# Crystals of four elements compared by volume per atom, density of states near the Fermi level, density and band gap

This table covers 8 crystals of four elements. Its columns hold the volume per atom, density of states near the Fermi level, density and band gap, which we obtain from SCAN calculations in VASP.

```json
[
  {"crystal": "Hf2CoNi2Si4", "structure": "Imm2", "volume per atom (Å³)": 15.0, "DOS within 0.2 eV of the Fermi level (states/eV per atom)": 0.606, "density (g/cm³)": 7.92, "band gap (eV)": 0.00},
  {"crystal": "SrMg2ZnIn", "structure": "I4mm", "volume per atom (Å³)": 25.6, "DOS within 0.2 eV of the Fermi level (states/eV per atom)": 0.588, "density (g/cm³)": 4.10, "band gap (eV)": 0.00},
  {"crystal": "MgTi4InC2", "structure": "P-6m2", "volume per atom (Å³)": 15.1, "DOS within 0.2 eV of the Fermi level (states/eV per atom)": 0.525, "density (g/cm³)": 4.86, "band gap (eV)": 0.00},
  {"crystal": "Hf2TiRuN4", "structure": "Pmmm", "volume per atom (Å³)": 10.6, "DOS within 0.2 eV of the Fermi level (states/eV per atom)": 0.462, "density (g/cm³)": 10.99, "band gap (eV)": 0.00},
  {"crystal": "NbCrW2C4", "structure": "Pmm2", "volume per atom (Å³)": 10.1, "DOS within 0.2 eV of the Fermi level (states/eV per atom)": 0.354, "density (g/cm³)": 11.48, "band gap (eV)": 0.00},
  {"crystal": "AlGaSbN", "structure": "Pmm2", "volume per atom (Å³)": 18.3, "DOS within 0.2 eV of the Fermi level (states/eV per atom)": 0.285, "density (g/cm³)": 5.28, "band gap (eV)": 0.00},
  {"crystal": "NbWSi2Ge2", "structure": "P4mm", "volume per atom (Å³)": 14.7, "DOS within 0.2 eV of the Fermi level (states/eV per atom)": 0.245, "density (g/cm³)": 9.00, "band gap (eV)": 0.00},
  {"crystal": "LuIn2Bi2As", "structure": "P-6m2", "volume per atom (Å³)": 36.0, "DOS within 0.2 eV of the Fermi level (states/eV per atom)": 0.061, "density (g/cm³)": 6.91, "band gap (eV)": 0.00}
]
```

Crystals with a higher density mostly have a smaller volume per atom. The tendency fails for LuIn2Bi2As against MgTi4InC2: the density of LuIn2Bi2As is higher (6.91 g/cm³ versus 4.86 g/cm³), and still its volume per atom is larger (36.0 Å³ versus 15.1 Å³). Although LuIn2Bi2As has more volume per atom than MgTi4InC2, its atoms are heavier on average: 149.6 u compared with 44.3 u. Density is mean atomic mass over volume per atom, so this mass difference makes LuIn2Bi2As the denser crystal.